For 14 crystals of space group P-4m2 that contain arsenic, the formation energy, density and volume per atom were calculated with PBEsol in GPAW 26.7.0. The results are listed in the table below. The mean atomic mass follows from the formula of each crystal and therefore does not depend on the calculations.

```
crystal        mean atomic mass (u)  formation energy (eV/atom)  density (g/cm³)  volume per atom (Å³)
In4Sb3As                      112.4                     -0.1029            5.699                 32.76
AlGaIn2Sb2As2                  90.0                     -0.1627            5.274                 28.33
In6SbAs2P3                     87.8                     -0.1688            5.284                 27.59
CuAsTe2                        98.4                      0.1089            5.926                 27.58
Ca6As2Br3Cl3                   52.6                     -1.9715            3.168                 27.57
AlSbAs2                        74.6                      0.0815            4.529                 27.37
Ga2BiAs                       105.8                     -0.0845            6.483                 27.11
AlGaIn2As4                     78.3                     -0.2713            5.118                 25.39
CuAsSe2                        74.1                      0.0059            5.518                 22.30
Al2AsP                         40.0                     -0.4986            3.058                 21.70
CuAsS2                         50.6                     -0.0555            4.455                 18.88
AlInB4As2P4                    38.2                     -0.0688            4.080                 15.56
NbAsO4                         38.6                     -1.8339            5.939                 10.80
B2AsN                          27.6                      0.0227            4.863                  9.44
```

In4Sb3As has the largest volume per atom in the table (32.76 Å³). The smallest volume per atom is found for B2AsN (9.44 Å³). With some exceptions, the crystals with larger volumes per atom are also those with higher mean atomic masses. Compare In6SbAs2P3 (volume per atom 27.59 Å³, mean atomic mass 87.8 u) with Ga2BiAs (volume per atom 27.11 Å³, mean atomic mass 105.8 u). The volume per atom is larger for In6SbAs2P3, but the mean atomic mass is lower, contrary to the tendency. Averaged over the 4 crystals that contain antimony, the volume per atom is 29.01 Å³, compared with 20.63 Å³ for the rest. The volume per atom hardly differs between CuAsTe2 and Ca6As2Br3Cl3, 27.58 Å³ against 27.57 Å³, whereas the mean atomic mass differs clearly, 98.4 u against 52.6 u. The members of the series CuAsS2 18.88 Å³, CuAsSe2 22.30 Å³, CuAsTe2 27.58 Å³ differ in a single element, taken from successive periods of one group. The volume per atom grows from each member to the next.